Calculations with LDA in CP2K 2026.2 gave the formation energy and volume per atom of the 14 crystals that contain aluminium listed here. The mean atomic mass required no calculation. It was determined from the formula of each crystal.

| crystal | structure | formation energy (eV/atom) | mean atomic mass (u) | volume per atom (Å³) |
|---|---|---|---|---|
| Al2GaB3N6 | P31m | −1.162 | 20.01 | 8.1 |
| Al2In3P5 | Imm2 | −0.377 | 55.33 | 22.8 |
| Al2SiPbO6 | P-3m1 | −2.332 | 38.52 | 10.9 |
| Al2CuAg | P4mm | −0.049 | 56.34 | 14.5 |
| AlNi | Pnma | −0.609 | 42.84 | 11.4 |
| Al2TeSe | P6_3mc | −0.512 | 65.13 | 27.1 |
| Y2ScAlN4 | P2/m | −1.913 | 38.22 | 11.8 |
| Al3Ni2 | P-3m1 | −0.647 | 39.67 | 13.0 |
| AlAs | wurtzite | −0.496 | 50.95 | 22.3 |
| ScAlBi2O6 | P-6m2 | −2.285 | 58.59 | 13.4 |
| ScAlGa4In2As8 | Pm | −0.338 | 73.74 | 24.2 |
| AlB2P3 | P-6m2 | 0.046 | 23.59 | 15.3 |
| AlSb | P4/mmm | 0.218 | 74.37 | 21.6 |
| InAlSb2 | P3m1 | −0.128 | 96.33 | 30.9 |

- InAlSb2 had the largest volume per atom in the table (30.9 Å³), and Al2GaB3N6 had the smallest volume per atom (8.1 Å³).
- As a tendency, the volume per atom was larger for crystals with a higher mean atomic mass.
- AlNi and AlB2P3 did not follow this tendency. AlNi had the higher mean atomic mass of the two (42.84 u against 23.59 u), but its volume per atom of 11.4 Å³ was smaller than the 15.3 Å³ of AlB2P3.
- The comparison of ScAlBi2O6 with AlAs gave another exception. ScAlBi2O6 had the higher mean atomic mass, at 58.59 u against 50.95 u, and yet its volume per atom was smaller, at 13.4 Å³ against 22.3 Å³.
- The mean volume per atom was 26.0 Å³ for the 3 crystals that contain indium, and 15.4 Å³ for the rest.

With LDA, calculated volumes usually came out slightly too small, and densities correspondingly slightly too high.